Calculated effective electron mass and band gap for crystals that contain copper

Using SIESTA 5.4.2 with revPBE, the effective electron mass and band gap were calculated for 9 crystals that contain copper, and the results are collected in the table below. Measured band gaps are usually larger than the ones calculated with revPBE.

```
crystal,structure,electron mass (mₑ),band gap (eV)
Cu3AgCl4,P-43m,0.3,0.75
BaCuOF,P4/nmm,0.5,0.43
CuPbOF,P4/nmm,0.5,0.47
CsCuF2,R-3m,0.5,0.63
ScInCu2O4,P2/m,0.6,1.17
ZrZnCu2S4,I-4,0.7,1.14
LaCuPCl,R3m,1.1,2.00
LaCuAsCl,R3m,1.3,1.94
LaCuSbCl,R3m,1.7,1.59
```

The effective electron mass ranges from 0.3 mₑ for Cu3AgCl4 up to 1.7 mₑ for LaCuSbCl. As a rough trend, the band gap is larger for crystals whose effective electron mass is larger. BaCuOF and Cu3AgCl4 go against this tendency. BaCuOF has the larger effective electron mass of the two (0.5 mₑ against 0.3 mₑ), but its band gap (0.43 eV) is smaller than that of Cu3AgCl4 (0.75 eV). The series LaCuPCl 1.1 mₑ, LaCuAsCl 1.3 mₑ, LaCuSbCl 1.7 mₑ changes only one element, which moves down a group of the periodic table. The effective electron mass increases at each step. The 3 crystals that contain lanthanum have a mean effective electron mass of 1.4 mₑ, while the others have a mean effective electron mass of 0.5 mₑ.